Calculated maximum gap near the Fermi level and maximum atomic spin moment of point defects in crystals that contain sulfur

Calculations with r2SCAN+D3(BJ) in VASP 6.6.1 gave the maximum gap near the Fermi level and maximum atomic spin moment shown here. The table contains 10 point defects in crystals that contain sulfur.

| crystal | crystal structure | defect | max. gap near the Fermi level (eV) | max. spin moment of an atom (μB) |
|---|---|---|---|---|
| PtS2 | CdI2 type | S vacancy, cell of 26 atoms | 0.254 | 0.0 |
| ZrHf2Se3S3 | P3m1 | 12.5% Nb | 0.308 | 0.7 |
| PtSnS4 | C2/m | As-doped, cell of 36 atoms | 0.525 | 0.2 |
| Ga2SeS | R3m | Se-on-Ga antisite (next to 1 Ga and 3 Se), cell of 28 atoms | 0.562 | 0.6 |
| WMoS4 | Pmmn | 12.5% Al | 0.624 | 0.4 |
| BiS2 | C2/m | I-doped, cell of 36 atoms | 0.760 | 0.4 |
| Al2SeS | P3m1 | As-doped, cell of 48 atoms | 0.821 | 0.2 |
| Ga3InS4 | P3m1 | Ga vacancy (site 2 of 3), cell of 31 atoms | 1.020 | 0.1 |
| As2S3 | P2_1/c | Cd-doped, cell of 40 atoms | 1.183 | 0.3 |
| SiS2 | P2_1/c | In-doped, cell of 36 atoms | 3.218 | 0.2 |

The largest maximum gap near the Fermi level in the table belongs to In-doped SiS2, at 3.218 eV. The smallest belongs to the S vacancy in PtS2, at 0.254 eV. These data show no clear dependence of the maximum atomic spin moment on the maximum gap near the Fermi level.